### Table of computed work function and density of states near the Fermi level for films with (10-10) faces

Calculations with rev-vdW-DF2 in CP2K provided the work function and density of states near the Fermi level of the 9 films with (10-10) faces collected in the following table. Prior to these calculations, the structures were relaxed with PBEsol.

| crystal | crystal structure | film | work function (eV) | DOS within 0.2 eV of the Fermi level (states/eV per atom) |
|---|---|---|---|---|
| Si2C(10-10) | P-3m1 | 8.3 Å | 5.0 | 0.252 |
| ZnAu(10-10) | NiAs type | 3.4 Å | 4.5 | 0.361 |
| Ta2NbC3(10-10) | P-3m1 | 8.2 Å | 4.6 | 0.383 |
| LiAuSn2(10-10) | P-3m1 | 11.3 Å | 4.1 | 0.392 |
| TiNb3Al2Ru6(10-10) | P-3m1 | 11.3 Å | 4.2 | 0.580 |
| Ti2CN(10-10) | R-3m | 4.3 Å | 4.5 | 0.784 |
| Os(10-10) | hcp | 11.8 Å | 4.9 | 0.865 |
| Ta2C(10-10) | CdI2 type | 5.4 Å | 3.9 | 0.969 |
| Tc(10-10) | hcp | 7.1 Å | 4.8 | 1.069 |

In the present set, the work function offers no clear indication of the density of states near the Fermi level.